Comparison of density of states near the Fermi level and Fermi velocity across crystals of space group R-3m that contain carbon

The values of density of states near the Fermi level and Fermi velocity shown here for 6 crystals of space group R-3m that contain carbon come from PBEsol calculations carried out in CP2K. For the structures, we used geometries relaxed with r2SCAN. The mean atomic mass depends only on the formula, so it is not an outcome of the calculations.

| crystal | DOS within 0.2 eV of the Fermi level (states/eV per atom) | mean atomic mass (u) | mean Fermi velocity (×10⁵ m/s) |
|---|---|---|---|
| TaW2C | 0.61 | 140 | 3.934 |
| TiVC2 | 0.41 | 31 | 4.147 |
| TiCrC2 | 0.52 | 31 | 2.686 |
| AlW2C | 0.67 | 102 | 3.661 |
| HfTaC2 | 0.28 | 96 | 7.544 |
| TiNbC2 | 0.32 | 41 | 6.166 |

On the whole, crystals with a higher density of states near the Fermi level have a lower Fermi velocity, though the trend is not strict. One exception is TaW2C against TiCrC2: TaW2C has the higher density of states near the Fermi level (0.61 states/eV per atom against 0.52 states/eV per atom), yet its Fermi velocity is higher, at 3.934 ×10⁵ m/s compared with 2.686 ×10⁵ m/s. AlW2C has the highest density of states near the Fermi level in the table, at 0.67 states/eV per atom, while HfTaC2 has the lowest density of states near the Fermi level, at 0.28 states/eV per atom.